**Computed values for films with (100) faces that contain oxygen: band gap and surface energy**

The table lists the band gap and surface energy of 9 films with (100) faces that contain oxygen, calculated with PBE in Quantum ESPRESSO.

| crystal | crystal structure | film | band gap (eV) | surface energy (J/m²) |
|---|---|---|---|---|
| Y2BiO2(100) | I4/mmm | 7.8 Å | 0.000 | 0.9 |
| HfSnO4(100) | Cmmm | 3.4 Å | 0.000 | 1.5 |
| Ti2O3(100) | Pnma | 11.8 Å | 0.000 | 1.2 |
| CuBiSeO(100) | P4/nmm | 4.0 Å | 0.406 | 0.3 |
| ZnO(100) | P4_2/mnm | 11.2 Å | 1.023 | 0.6 |
| NbGaO4(100) | Cmmm | 13.1 Å | 1.191 | 1.3 |
| AlGaO3(100) | C2/m | 15.7 Å | 2.671 | 0.6 |
| Al2O3(100) | Pbcn | 14.2 Å | 4.023 | 1.3 |
| SiO2(100) | rutile | 4.2 Å | 4.661 | 0.9 |

The surface energy ranges from 0.3 J/m² for CuBiSeO(100) to 1.5 J/m² for HfSnO4(100). In this table, the band gap and the surface energy show no clear relation to each other.